**Computed volume per atom and density for crystals of space group C2/m that contain selenium**

Using PBEsol in GPAW, we calculated the volume per atom and density of 9 crystals of space group C2/m that contain selenium, and the results are listed below. Calculations of this kind say nothing about whether all these crystals can be made. Some of them exist only as predictions.

| crystal | volume per atom (Å³) | density (g/cm³) |
|---|---|---|
| Sc2Ge3Te3Se3 | 24.50 | 5.72 |
| Cs2SiSe3 | 36.15 | 4.06 |
| Cs2SnSe3 | 39.29 | 4.38 |
| Cs2PbSe3 | 40.10 | 4.90 |
| Ge6Te2Se3S | 22.40 | 5.93 |
| Ge6Te3Se2S | 23.00 | 6.07 |
| TaPt2Te2Se4 | 23.36 | 9.02 |
| Cs2GeSe3 | 37.12 | 4.29 |
| OsSe4 | 20.96 | 8.02 |

On the whole, density and volume per atom pull in opposite directions here: where the density is higher, the volume per atom is usually smaller. Counterexample: Cs2PbSe3, density 4.90 g/cm³, volume per atom 40.10 Å³, against Cs2SiSe3, density 4.06 g/cm³, volume per atom 36.15 Å³. The density is higher for Cs2PbSe3, the volume per atom larger. Cs2PbSe3 has the larger volume per atom, yet it is denser than Cs2SiSe3. Its atoms are heavier on average, 118 u compared with 88 u, and that fully accounts for the result, because density is mean atomic mass over volume per atom. Splitting the table, the 4 entries that contain caesium come out at a mean volume per atom of 38.16 Å³, compared with 22.84 Å³ for the remainder. With one element replaced by its heavier group neighbour at each step, the volume per atom climbs throughout: Cs2SiSe3 36.15 Å³, Cs2GeSe3 37.12 Å³, Cs2SnSe3 39.29 Å³, Cs2PbSe3 40.10 Å³. For volume per atom, the extremes are Cs2PbSe3 (40.10 Å³), with the largest value, and OsSe4 (20.96 Å³), with the smallest value.